Crystals of space group P4/mmm: elastic constant C33, elastic constant C11 and volume per atom

Below are 14 crystals of space group P4/mmm, each with its elastic constant C33, elastic constant C11 and volume per atom as calculated with MACE-MPA-0 in MACE.

| crystal | C33 (GPa) | C11 (GPa) | volume per atom (Å³) |
|---|---|---|---|
| LaGa5Co | 138.7 | 153 | 18.909 |
| TiTaIr2 | 423.2 | 410 | 15.441 |
| SrCaCd2O4 | 119.6 | 221 | 15.435 |
| Ti2Al5Ru | 190.4 | 174 | 15.364 |
| RbScHf2O6 | 313.2 | 282 | 15.201 |
| TaAl2Rh | 191.3 | 248 | 15.186 |
| BaCaMg2O4 | 134.2 | 197 | 14.559 |
| TaNbSiC | 450.6 | 351 | 13.878 |
| AlCo2Ag | 152.1 | 178 | 13.232 |
| CuRu | 228.3 | 286 | 12.988 |
| Fe9CoPd2 | 216.7 | 303 | 12.571 |
| RbLaGe2O6 | 253.5 | 266 | 11.849 |
| ZrNbCN | 484.5 | 514 | 11.764 |
| ZrVCN | 522.1 | 463 | 10.839 |

- Crystals with a higher elastic constant C11 mostly have a higher elastic constant C33 too.
- Compare SrCaCd2O4 and Ti2Al5Ru. The elastic constant C11 of SrCaCd2O4 is higher, 221 GPa against 174 GPa, but its elastic constant C33 is lower: 119.6 GPa against 190.4 GPa.
- Fe9CoPd2 against RbScHf2O6 is another exception. Fe9CoPd2 has the higher elastic constant C11, 303 GPa against 282 GPa, yet its elastic constant C33 is lower: 216.7 GPa against 313.2 GPa.